# Distance to the site's neighbours, gap between filled and empty levels and substitution energy of point defects in crystals that contain nitrogen

The distance to the site's neighbours, gap between filled and empty levels and substitution energy in this table were calculated for 6 point defects in crystals that contain nitrogen with WC. The calculations were run in SIESTA.

```json
[
  {"crystal": "GaN", "crystal structure": "zinc blende", "defect": "Sb-doped, cell of 32 atoms", "mean distance to neighbours (Å)": 2.2444, "gap between filled and empty levels (eV)": 0.7, "substitution energy (eV)": 4.685},
  {"crystal": "Sr2NCl", "crystal structure": "R-3m", "defect": "C-doped, +1% biaxial strain in the (0001) plane, cell of 28 atoms", "mean distance to neighbours (Å)": 2.6842, "gap between filled and empty levels (eV)": 0.2, "substitution energy (eV)": 4.312},
  {"crystal": "ZrBrN", "crystal structure": "–", "defect": "P-doped, sheet, cell of 24 atoms", "mean distance to neighbours (Å)": 2.5083, "gap between filled and empty levels (eV)": 1.2, "substitution energy (eV)": 3.437},
  {"crystal": "H4NF", "crystal structure": "P6_3mc", "defect": "Si-doped, cell of 36 atoms", "mean distance to neighbours (Å)": 1.5765, "gap between filled and empty levels (eV)": 0.0, "substitution energy (eV)": 6.991},
  {"crystal": "NaCNO", "crystal structure": "R3m", "defect": "P-doped, cell of 32 atoms", "mean distance to neighbours (Å)": 1.6060, "gap between filled and empty levels (eV)": 3.4, "substitution energy (eV)": 2.383},
  {"crystal": "InN", "crystal structure": "zinc blende", "defect": "C-doped, cell of 32 atoms", "mean distance to neighbours (Å)": 2.1755, "gap between filled and empty levels (eV)": 0.0, "substitution energy (eV)": 3.448}
]
```

The substitution energy ranges from 2.383 eV for P-doped NaCNO to 6.991 eV for Si-doped H4NF. As a rule, though with some exceptions, the crystals with the higher substitution energies have the smaller gaps between filled and empty levels. Not every pair follows the pattern. For Sb-doped GaN and C-doped InN, the substitution energies are 4.685 eV and 3.448 eV, so Sb-doped GaN has the higher substitution energy, yet the gaps between filled and empty levels are 0.7 eV and 0.0 eV, and the gap between filled and empty levels of Sb-doped GaN is the larger one. These are neutral defects, and the energies assume that atoms are exchanged with the pure elements.